Results for crystals that contain lanthanum: mean nearest-neighbour distance and density

Below are calculated values of the mean nearest-neighbour distance and density for 19 crystals that contain lanthanum. The method is PET-OMat-S, and the program is UPET 0.3.1. The mean atomic mass is not a result of the calculations. It follows from the formula.

\begin{tabular}{lrrrr}
\hline
crystal & structure & mean nearest-neighbour distance (Å) & density (g/cm³) & mean atomic mass (u) \\
\hline
LaMgTlMoO6 & F-43m & 2.13 & 7.2 & 56 \\
LaIn5Rh & P4/mmm & 2.96 & 7.8 & 117 \\
La2FeCoO6 & P4/mmm & 2.08 & 6.9 & 49 \\
LaOF & P4/nmm & 2.39 & 5.9 & 58 \\
LaScAl2O6 & Imm2 & 1.98 & 5.3 & 33 \\
LiLaIn6 & P4/mmm & 3.23 & 6.8 & 104 \\
LaLuY2O6 & Pm & 2.27 & 6.9 & 59 \\
LaHg2 & P6/mmm & 3.11 & 11.0 & 180 \\
LaCoSi2 & Cmcm & 2.52 & 5.9 & 64 \\
LaHg & CsCl type & 3.39 & 9.4 & 170 \\
LaI & NiAs type & 3.34 & 6.6 & 133 \\
LaMn2Ge2 & I4/mmm & 2.59 & 7.2 & 79 \\
LaY & R3m & 3.60 & 5.4 & 114 \\
La3YTi4O12 & Im-3m & 2.13 & 6.0 & 44 \\
LaRu2As2 & I4/mmm & 2.62 & 8.5 & 98 \\
LaYCr2O6 & R3 & 2.07 & 5.9 & 43 \\
La2Al6AgAu & P4mm & 2.70 & 5.8 & 74 \\
La2PtSi6 & Amm2 & 2.54 & 5.7 & 71 \\
La2CrO6 & I-42m & 2.00 & 4.9 & 47 \\
\hline
\end{tabular}

Crystals with a higher mean atomic mass mostly have a larger mean nearest-neighbour distance as well. There are exceptions. LaHg2 does not fit the pattern when set beside LaY. Its mean atomic mass is higher (180 u against 114 u). Its mean nearest-neighbour distance is smaller (3.11 Å against 3.60 Å). The mean nearest-neighbour distance of LaY is 3.60 Å, the largest in the table. The mean nearest-neighbour distance of LaScAl2O6 is 1.98 Å, the smallest.